The table below lists the volume per atom and lattice parameter c of 6 crystals of space group P-31m, as calculated with HSE06 in VASP 6.6.1. The mean atomic mass listed for each crystal is fixed by its formula rather than computed.

| crystal | volume per atom (Å³) | c (Å) | mean atomic mass (u) |
|---|---|---|---|
| SrBi2S6 | 27.9 | 6.579 | 78 |
| Li2HfF6 | 11.0 | 4.630 | 34 |
| SrBi2O6 | 16.0 | 5.395 | 67 |
| SrAs2S6 | 23.4 | 6.616 | 48 |
| SrRu2O6 | 13.6 | 5.166 | 43 |
| GaSiO3 | 11.4 | 6.104 | 29 |

The volumes per atom roughly follow the lattice parameters c, with the larger volumes per atom found mostly among the crystals of larger lattice parameter c. Compare SrAs2S6 and SrBi2S6: the lattice parameter c is larger for SrAs2S6 (6.616 Å against 6.579 Å), whereas the volume per atom of SrAs2S6 is smaller (23.4 Å³ against 27.9 Å³). This does not follow the tendency. The lattice parameters c range from 4.630 Å for Li2HfF6 to 6.616 Å for SrAs2S6.